**Effective electron mass and band gap of crystals that contain gallium**

Calculations with PBE in GPAW were carried out for 8 crystals that contain gallium, and the resulting effective electron mass and band gap are collected in the table. All structures were relaxed with r2SCAN before these calculations were carried out. The mean atomic mass in the table is not a result of the calculations but follows directly from the formula.

```
crystal            mean atomic mass (u)  electron mass (mₑ)  band gap (eV)
Zn2Ga3InO8 (R-3m)                 41.62               0.221           2.05
Ga2Se3 (Pnma)                     75.27               0.180           1.32
GaAl3As4 (Cm)                     56.29               0.135           1.11
Ga2HgS4 (Aem2)                    66.90               0.186           1.07
ZnGaInTe4 (I-4)                  108.62               0.103           1.01
GaCdS2Cl (P2/m)                   56.34               0.220           0.73
Ga2HgS4 (Ama2)                    66.90               0.216           0.66
Al3Ga2Sb4As (Cm)                  78.24               0.054           0.58
```

The smallest effective electron mass is obtained for Al3Ga2Sb4As (0.054 mₑ) and the largest effective electron mass for Zn2Ga3InO8 (0.221 mₑ). Where a crystal has a higher mean atomic mass than another, its effective electron mass is in most cases smaller. Exceptions exist, such as Ga2HgS4 (Ama2) compared with GaAl3As4. The mean atomic mass of Ga2HgS4 (Ama2) (66.90 u) is higher than that of GaAl3As4 (56.29 u), but its effective electron mass (0.216 mₑ) is larger than 0.135 mₑ.